For 6 crystals of the ReO3 type, I give the band gap, density, Fermi velocity and volume per atom below. These are calculated values, obtained with r2SCAN as implemented in the unnamed code.

```
crystal  band gap (eV)  density (g/cm³)  mean Fermi velocity (×10⁵ m/s)  volume per atom (Å³)
MoS3              0.00             3.15                            5.48                 25.36
ReO3              0.00             7.40                            8.93                 13.15
TcO3              0.00             4.66                            7.74                 13.00
MoSe3             0.00             4.64                            5.75                 29.77
OsO3              0.00             7.63                            7.41                 12.97
Na3N              0.00             1.32                            1.22                 26.10
```

I find the largest volume per atom for MoSe3 (29.77 Å³) and the smallest for OsO3 (12.97 Å³). The density and the volume per atom tend to move in opposite directions in this table. I note an exception in ReO3 and TcO3. The density is 7.40 g/cm³ for ReO3 and 4.66 g/cm³ for TcO3, and the volume per atom is 13.15 Å³ and 13.00 Å³, so the volume per atom of ReO3 is larger. Why is ReO3 denser than TcO3 when its volume per atom is larger? Its mean atomic mass is 58.55 u, against 36.25 u for TcO3, and that higher mass is enough to outweigh the larger volume. I note that TcO3 and MoSe3 are close in density, 4.66 g/cm³ versus 4.64 g/cm³, yet far apart in volume per atom, 13.00 Å³ versus 29.77 Å³. The crystals that contain oxygen, 3 in number, average 13.04 Å³ in volume per atom, while the rest average 27.08 Å³.